**Films that contain nitrogen: ionisation energy, electron affinity and minimum direct gap**

Here 6 films that contain nitrogen appear with their ionisation energy, electron affinity and minimum direct gap, each computed with HSE06+D3(BJ) using VASP. All structures were relaxed with PBEsol before these calculations.

| crystal | crystal structure | film | ionisation energy (eV) | electron affinity (eV) | minimum direct gap (eV) |
|---|---|---|---|---|---|
| AlN(10-10) | wurtzite | 10.8 Å | 6.5 | 2.6 | 3.95 |
| GeSnN2(010) | Ima2 | 7.7 Å | 5.1 | 3.0 | 2.54 |
| AlGaPN(11-20) | P3m1 | 7.0 Å | 5.8 | 3.8 | 2.02 |
| MgGeN2(11-20) | P3m1 | 9.6 Å | 5.6 | 3.6 | 1.97 |
| Al2PN(11-20) | R3m | 5.2 Å | 5.7 | 4.1 | 1.65 |
| InN(11-20) | wurtzite | 7.1 Å | 5.9 | 4.6 | 1.41 |

Crystals with a larger electron affinity mostly have a smaller minimum direct gap. Compare AlGaPN(11-20) with MgGeN2(11-20): AlGaPN(11-20) has the larger electron affinity (3.8 eV versus 3.6 eV) but the larger minimum direct gap (2.02 eV versus 1.97 eV). Of all entries, InN(11-20) reaches the largest electron affinity (4.6 eV), while AlN(10-10) stays at the smallest (2.6 eV).